Table: maximum atomic spin moment and formation energy for crystals of space group C2

We look at 8 crystals of space group C2 in this table. The columns hold the maximum atomic spin moment and formation energy. Every value was calculated with GPAW 26.7.0 using PBE+D3(BJ).

```
crystal   max. spin moment of an atom (μB)  formation energy (eV/atom)
TiNbI8                               0.676                      −0.917
TiIrBr6                              0.742                      −0.937
NiRhCl6                              0.908                      −0.677
NiPSeS2                              1.139                      −0.262
NiIrCl6                              1.157                      −0.642
NiRuCl6                              1.206                      −0.680
NiOsCl6                              1.315                      −0.615
VAgP2Se6                             1.832                      −0.229
```

There is a trend here. As the maximum atomic spin moment goes up, the formation energy tends to go up too. Expect some exceptions. The trend does not hold for every pair. Compare NiRuCl6 with NiPSeS2. The maximum atomic spin moment of NiRuCl6 is 1.206 μB, that of NiPSeS2 is 1.139 μB. But the formation energy of NiRuCl6 is lower, at −0.680 eV/atom against −0.262 eV/atom. Which crystal has the highest formation energy? It is VAgP2Se6, at −0.229 eV/atom. The lowest belongs to TiIrBr6, at −0.937 eV/atom. Compare NiPSeS2 and NiIrCl6. Their maximum atomic spin moment is nearly the same: 1.139 μB and 1.157 μB. Their formation energy is clearly not: −0.262 eV/atom and −0.642 eV/atom.